### Crystals that contain thallium compared by mean nearest-neighbour distance and density

The table lists mean nearest-neighbour distance and density for 11 crystals that contain thallium, all calculated at the PET-OMat-S level with UPET.

| crystal | mean nearest-neighbour distance (Å) | density (g/cm³) |
|---|---|---|
| AlInTlAs3 (Cm) | 2.5591 | 5.62 |
| AlTlAsP (Pmn2_1) | 2.4983 | 5.47 |
| KTlI2 (P4/mmm) | 3.7354 | 5.14 |
| LiTlO2 (I4_1/amd) | 2.2823 | 8.07 |
| TlCuO2 (P6_3/mmc) | 1.9457 | 7.77 |
| TlAgSn2P4 (I-4) | 2.5402 | 5.33 |
| Hf2TlC (P6_3/mmc) | 2.5002 | 13.23 |
| RbTlCl3 (Fm-3m) | 2.9392 | 3.69 |
| TlSn2SbO6 (Amm2) | 2.1257 | 7.62 |
| AlTlSeS (R3m) | 2.7062 | 6.22 |
| GaTlSe2 (I222) | 2.7183 | 6.50 |

The mean nearest-neighbour distance ranges from 1.9457 Å for TlCuO2 to 3.7354 Å for KTlI2. In general, the density falls as the mean nearest-neighbour distance rises, with a few departures. Compare Hf2TlC with TlSn2SbO6. The mean nearest-neighbour distance of Hf2TlC is 2.5002 Å, that of TlSn2SbO6 2.1257 Å, and yet the density of Hf2TlC (13.23 g/cm³) is higher than that of TlSn2SbO6 (7.62 g/cm³). Compare GaTlSe2 with AlTlAsP as well. The mean nearest-neighbour distance of GaTlSe2 is larger (2.7183 Å vs 2.4983 Å), while the density of GaTlSe2 is higher (6.50 g/cm³ vs 5.47 g/cm³). With mean nearest-neighbour distances of 2.4983 Å and 2.5002 Å, AlTlAsP and Hf2TlC are close, but their densities of 5.47 g/cm³ and 13.23 g/cm³ are not.